A table of point defects in crystals that contain sulfur and their maximum gap near the Fermi level and substitution energy

Below you will find 11 point defects in crystals that contain sulfur, each with its maximum gap near the Fermi level and substitution energy. These numbers were calculated, not measured: the method is r2SCAN+D3(BJ), and the program is GPAW.

```
crystal	crystal structure	defect	max. gap near the Fermi level (eV)	substitution energy (eV)
HfS2	CdI2 type	Te-doped, cell of 27 atoms	1.13	1.559
WMo3Se2S6	Cm	Ta-doped, cell of 24 atoms	0.42	-0.538
HfSnSe3S	P3m1	Br-doped, cell of 24 atoms	0.50	0.009
Hf2Se3S	P-3m1	As-doped, cell of 36 atoms	0.64	2.915
WS2	P6_3/mmc	Te-doped, cell of 24 atoms	0.25	6.427
HfSnSeS3	P3m1	Cl-doped, cell of 24 atoms	0.97	0.080
ZrHfS4	P2/m	Bi-doped, cell of 24 atoms	1.33	5.541
WSeS	P-3m1	As-doped, cell of 24 atoms	0.76	1.539
BiSBr	Pnma	Pb-doped, cell of 24 atoms	2.17	0.855
Ga3Se2S	P3m1	Bi-doped, cell of 36 atoms	1.14	2.663
W2Mo2Se7S	Pm	As-doped, cell of 24 atoms	0.69	1.557
```

The substitution energy runs from -0.538 eV for Ta-doped WMo3Se2S6 up to 6.427 eV for Te-doped WS2. For this set of crystals, there is no clear link between the substitution energy and the maximum gap near the Fermi level. On average, the substitution energy is 1.175 eV for the 7 crystals that contain selenium and 3.595 eV for the remaining ones. For these defect energies, the defects are neutral and the atoms are exchanged with the pure elements.